## Computed change in volume per atom, maximum gap near the Fermi level and distance to the site's neighbours for point defects in crystals that contain aluminium

For 17 point defects in crystals that contain aluminium I computed the change in volume per atom, maximum gap near the Fermi level and distance to the site's neighbours with LDA. The calculations were carried out in VASP, and the table summarizes the results.

| crystal | crystal structure | defect | change in volume (%) | max. gap near the Fermi level (eV) | mean distance to neighbours (Å) |
|---|---|---|---|---|---|
| Al2InN3 | Cm | 16.7% Si | −1.9 | 2.2 | 1.7935 |
| Al3As2P | P3m1 | Be-doped, cell of 36 atoms | −1.6 | 1.0 | 2.2492 |
| AlGa2InO6 | R3 | Zn-doped, cell of 40 atoms | −1.1 | 2.9 | 2.1039 |
| ScZnAlO4 | R3m | Mg-doped, cell of 28 atoms | −0.9 | 3.5 | 2.1012 |
| Al3Ga3As5P | P3m1 | Si-doped, cell of 48 atoms | −0.1 | 0.8 | 2.3683 |
| Al4AsP3 | Pm | S-doped, cell of 32 atoms | −0.1 | 1.5 | 2.4269 |
| Al2CdTe4 | I-4 | Hg-doped, cell of 35 atoms | 0.0 | 1.5 | 2.7986 |
| GaAlP2 | Cm | Ge-doped, cell of 32 atoms | 0.1 | 1.2 | 2.3639 |
| Al2SbAs | R3m | Zn-doped, +1.5% biaxial strain in the (0001) plane, cell of 28 atoms | 0.3 | 0.2 | 2.5358 |
| AlGa4P5 | R3m | 6.67% Si | 0.5 | 1.0 | 2.3512 |
| AlAs | wurtzite | 5.56% Pb | 2.1 | 0.6 | 2.7244 |
| Sc3AlInN5 | R3m | Hg-doped, cell of 40 atoms | 2.5 | 0.6 | 2.3012 |
| ScAl2GaO6 | R3 | Sn-doped, cell of 40 atoms | 2.7 | 3.4 | 2.1869 |
| AlN | wurtzite | S-doped, cell of 36 atoms | 4.0 | 4.0 | 2.2435 |
| ScAlO3 | R3c | Cd-doped, cell of 40 atoms | 4.5 | 4.2 | 2.1666 |
| Al2GaN3 | P3m1 | 25% Sc | 5.5 | 2.7 | 2.0222 |
| AlGaO3 | R3c | 16.7% F | 6.3 | 2.2 | 2.1460 |

I observe a general tendency for the distance to the site's neighbours to be smaller in crystals whose maximum gap near the Fermi level is larger, with some exceptions. An exception is Hg-doped Al2CdTe4: its maximum gap near the Fermi level of 1.5 eV is larger than that of Hg-doped Sc3AlInN5 (0.6 eV), but its distance to the site's neighbours is larger, 2.7986 Å compared with 2.3012 Å. At 2.7986 Å, the distance to the site's neighbours of Hg-doped Al2CdTe4 is the largest in the table. The smallest distance to the site's neighbours, 1.7935 Å, belongs to Al2InN3 with 16.7% Si.